Summary of bulk modulus and band gap across crystals that contain phosphorus

I've put the bulk modulus and band gap of 9 crystals that contain phosphorus into the table below. The figures come from PBE+D3(BJ) calculations run in GPAW 26.7.0. The mean atomic mass isn't a calculated result, of course: it follows directly from the formula.

| crystal | structure | bulk modulus (GPa) | mean atomic mass (u) | band gap (eV) |
|---|---|---|---|---|
| LiBeP | P4/nmm | 71 | 15.64 | 1.1 |
| Be2PI | P3m1 | 42 | 43.97 | 1.5 |
| ScNbP2Cl2 | Pm | 84 | 45.12 | 0.0 |
| GaP | zinc blende | 86 | 50.35 | 1.6 |
| AsP | R3m | 61 | 52.95 | 0.0 |
| AlPTe2S2 | C2 | 15 | 62.88 | 0.5 |
| Ga4As3P | P-43m | 73 | 66.83 | 0.7 |
| InP | rock salt | 84 | 72.90 | 0.0 |
| In3AsP2 | I-4m2 | 62 | 80.22 | 0.3 |

There is no obvious link between the bulk modulus and the mean atomic mass here.